**Table of isotopically pure lattice thermal conductivity at 300 K and c-axis thermal expansion coefficient at 300 K for crystals of space group R-3m**

For this table I ran UPET with PET-OMAD-S on 13 crystals of space group R-3m and took their isotopically pure lattice thermal conductivity at 300 K and c-axis thermal expansion coefficient at 300 K from the output.

```
crystal    lattice thermal conductivity at 300 K, single isotopes (W/(m K))  c-axis thermal expansion coefficient at 300 K (×10⁻⁶/K)
Al4C3                                                                    22                                                        6
GaCuO2                                                                   16                                                        0
CaMgO2                                                                   16                                                        8
ScGaN2                                                                   11                                                        7
YSc2InN4                                                                  9                                                       10
Sc2AlInN4                                                                 9                                                        7
Sc2GaInN4                                                                 7                                                        9
RbScS2                                                                    4                                                       21
RbLuSe2                                                                   3                                                       18
KBiS2                                                                     2                                                       20
Ca2AsI                                                                    2                                                       40
YTlSe2                                                                    1                                                       51
K4BeP2                                                                    1                                                       11
```

There is a loose tendency for crystals with a larger c-axis thermal expansion coefficient at 300 K to have a lower isotopically pure lattice thermal conductivity at 300 K. I'd point out RbScS2 and K4BeP2 as a counterexample. RbScS2 has a c-axis thermal expansion coefficient at 300 K of 21 ×10⁻⁶/K and K4BeP2 one of 11 ×10⁻⁶/K, while their isotopically pure lattice thermal conductivities at 300 K are 4 W/(m K) and 1 W/(m K), so the isotopically pure lattice thermal conductivity at 300 K of RbScS2 is higher. Split by whether they contain gallium, the crystals give mean c-axis thermal expansion coefficients at 300 K of 5 ×10⁻⁶/K (those 3) and 19 ×10⁻⁶/K (the rest). The c-axis thermal expansion coefficient at 300 K ranges from 0 ×10⁻⁶/K for GaCuO2 up to 51 ×10⁻⁶/K for YTlSe2.